Computed formation energy and volume per atom across crystals that contain germanium

This table covers 12 crystals that contain germanium. Their formation energy and volume per atom come from r2SCAN calculations run in the unnamed plane-wave code.

\begin{tabular}{lrrr}
\hline
crystal & structure & formation energy (eV/atom) & volume per atom (Å³) \\
\hline
SiGe4C7 & Cm & 0.805 & 11.936 \\
Si5Ge6Sn & P3m1 & 0.067 & 22.505 \\
Ge2Sn & P3m1 & 0.052 & 26.848 \\
Cu4GeTe5 & R-3m & 0.032 & 21.412 \\
V2Mo8Si3Ge3 & C2 & -0.332 & 14.284 \\
Al2Ga2GeSb2Te & C2 & -0.248 & 27.957 \\
Ge3Sn3P5N3 & P-6 & 0.387 & 20.431 \\
GeBiSbTe4 & I-4m2 & -0.019 & 32.605 \\
Si4Ge3CO16 & C2 & -2.259 & 13.261 \\
MgCo6Si2Ge4 & P-6m2 & -0.182 & 12.374 \\
TiWSi2Ge2 & Amm2 & -0.189 & 14.520 \\
Ti4Ni5SiGe2 & C2 & -0.385 & 13.421 \\
\hline
\end{tabular}

The formation energy ranges from -2.259 eV/atom for Si4Ge3CO16 to 0.805 eV/atom for SiGe4C7. The formation energy does not follow the volume per atom in any clear way here. Si4Ge3CO16 and Ti4Ni5SiGe2 match closely in volume per atom (13.261 Å³, 13.421 Å³) yet not in formation energy (-2.259 eV/atom, -0.385 eV/atom).